**Crystals of two elements and their calculated elastic constant C11, Drude plasma energy and product of resistivity and mean free path**

Using VASP 6.6.1 with PBEsol, we computed the elastic constant C11, Drude plasma energy and product of resistivity and mean free path of 11 crystals of two elements, and the table reports the results.

| crystal | C11 (GPa) | Drude plasma energy (eV) | resistivity × mean free path (×10⁻¹⁶ Ω m²) |
|---|---|---|---|
| CrC (WC type) | 629.06 | 4.1 | 12.62 |
| TaIr3 (Cu3Au type) | 581.42 | 5.4 | 13.14 |
| NiRu (P4/mmm) | 438.17 | 7.5 | 4.35 |
| TaW (CsCl type) | 391.33 | 8.2 | 6.11 |
| ZnPt3 (Cu3Au type) | 317.73 | 6.5 | 6.73 |
| LaSe (rock salt) | 195.94 | 5.6 | 11.61 |
| MnNi (CsCl type) | 188.92 | 5.6 | 7.70 |
| LaCu5 (P6/mmm) | 156.48 | 4.9 | 10.43 |
| LuAg2 (I4/mmm) | 115.82 | 5.0 | 15.63 |
| Ga2Au (antifluorite) | 102.13 | 7.6 | 10.27 |
| Li2Pb (antifluorite) | 17.16 | 5.7 | 10.63 |

Within this table, the Drude plasma energy and the elastic constant C11 show no clear relation. A similar Drude plasma energy does not imply a similar elastic constant C11, as NiRu and Ga2Au show: 7.5 eV and 7.6 eV in Drude plasma energy, but 438.17 GPa and 102.13 GPa in elastic constant C11. The highest elastic constant C11 in the table belongs to CrC (629.06 GPa), and the lowest to Li2Pb (17.16 GPa).